The table below lists the calculated minimum optical phonon frequency, Young's modulus and density of 8 crystals of space group P2/m that contain germanium, obtained with PET-MAD-S 1.6 in UPET 0.3.1.

```
crystal     min. optical phonon at Γ (cm⁻¹)  Young's modulus (GPa)  density (g/cm³)
Hf4Si3Ge                             -132.7                    116            10.14
GeBiTe2                               -83.7                     46             7.25
WGe4PbO8                              -78.3                     60             6.00
Zr4Si3Ge                             -134.2                     93             5.77
ZrWGe4O8                               75.0                     91             5.72
WSiGe4O8                               91.9                     92             5.68
SrLuAl4Ge4                             75.4                     94             5.11
Ti4Si3Ge                               62.8                    108             4.87
```

There is a general trend for the minimum optical phonon frequency to be lower where the density is higher. Still, there are departures from the trend, such as GeBiTe2 and Zr4Si3Ge. Here GeBiTe2 has the higher density, at 7.25 g/cm³ against 5.77 g/cm³, while its minimum optical phonon frequency is higher, at -83.7 cm⁻¹ against -134.2 cm⁻¹.

Negative values in the phonon frequencies should be read as imaginary frequencies. Where they appear, the structure is not stable in this form.